# The maximum shift of a host atom, outward shift of the neighbours and defect formation energy of selenium vacancies

Using SevenNet 0.13.0, the maximum shift of a host atom, outward shift of the neighbours and defect formation energy of 7 selenium vacancies were calculated with SevenNet-0. The results are set out in the table below.

\begin{tabular}{lrrrrr}
\hline
crystal & crystal structure & defect & max. shift of a host atom (Å) & mean outward shift of neighbours (Å) & defect formation energy (eV) \\
\hline
Li2Se3C & P6\_3/mcm & Se vacancy, cell of 35 atoms & 1.22 & 0.46 & 0.5 \\
GaSe & – & Se vacancy, sheet, cell of 63 atoms & 0.24 & -0.20 & 0.8 \\
GeSeS & – & Se vacancy, sheet, cell of 35 atoms & 0.31 & 0.28 & -0.1 \\
Zn2SeS & R3m & Se vacancy, cell of 27 atoms & 0.59 & -0.30 & 3.5 \\
CuRh2Se4 & spinel & Se vacancy, cell of 27 atoms & 0.49 & 0.26 & 1.3 \\
Al2SeS & – & Se vacancy, sheet, cell of 35 atoms & 0.33 & -0.26 & 2.1 \\
AlTlSeS & R3m & Se vacancy, cell of 27 atoms & 0.39 & 0.29 & 0.7 \\
\hline
\end{tabular}

On the whole, the outward shift of the neighbours is smaller where the defect formation energy is higher, though the tendency is not without exceptions. The tendency has exceptions. One is the Se vacancy in Li2Se3C, which has a higher defect formation energy than the Se vacancy in GeSeS (0.5 eV against -0.1 eV) but an outward shift of the neighbours of 0.46 Å, larger than the 0.28 Å of the Se vacancy in GeSeS. Looking down the column for outward shift of the neighbours, we find the largest value for the Se vacancy in Li2Se3C (0.46 Å) and the smallest for the Se vacancy in Zn2SeS (-0.30 Å).

The defect energies are for neutral defects, with atoms exchanged with the pure elements.